The table below lists maximum zone-centre phonon frequency without LO shift, shear modulus and longitudinal speed of sound for 11 crystals that contain indium. These are calculated values, obtained with r2SCAN using the unnamed code.

```
crystal	max. phonon at Γ, no LO shift (cm⁻¹)	shear modulus (GPa)	longitudinal speed of sound (km/s)
In3Pb (Cmmm)	100	5.00	2.422
InAuSb2 (P-4m2)	163	8.11	2.970
InSn (NiAs type)	123	10.80	2.989
InAg2Au (P-3m1)	160	14.53	3.066
LaIn (CsCl type)	99	22.13	3.447
In5Bi2P3 (I-4m2)	294	23.47	3.743
Ga3InAs4 (P-43m)	251	41.14	4.784
MnInNiRh (Pmmm)	242	60.32	5.027
ScInN2 (Cm)	637	48.39	6.286
ScInN2 (P-3m1)	572	64.87	6.662
Al3Ga2InP6 (P31m)	426	48.92	6.664
```

If you compare maximum zone-centre phonon frequencies without LO shift and longitudinal speeds of sound, the crystals with the higher maximum zone-centre phonon frequencies without LO shift mostly also have the higher longitudinal speeds of sound. InAuSb2 goes against this. Its maximum zone-centre phonon frequency without LO shift is higher than that of LaIn (163 cm⁻¹ against 99 cm⁻¹), yet its longitudinal speed of sound is lower (2.970 km/s against 3.447 km/s).